Listed below are 7 crystals that contain zinc together with their density and band gap, as calculated with LDA using Quantum ESPRESSO.

```
crystal          structure  density (g/cm³)  band gap (eV)
ZnGeP2               I-42d            4.334          1.027
Cs2ZnS2               Ibam            4.492          2.682
HgZnTe2               P3m1            7.152          0.000
ZnHg6S7              I-4m2            7.475          0.000
RbZnH3    cubic perovskite            4.533          0.000
MgZnCdS3            C222_1            3.869          1.985
NaZnAs              P4/nmm            4.745          0.456
```

A crystal with a higher density usually has a smaller band gap, with some exceptions. Cs2ZnS2 and ZnGeP2 run against this tendency. Cs2ZnS2 has the higher density of the two (4.492 g/cm³ and 4.334 g/cm³), while its band gap is larger (2.682 eV and 1.027 eV). Cs2ZnS2 and RbZnH3 differ little in density (4.492 g/cm³ and 4.533 g/cm³) but markedly in band gap (2.682 eV and 0.000 eV).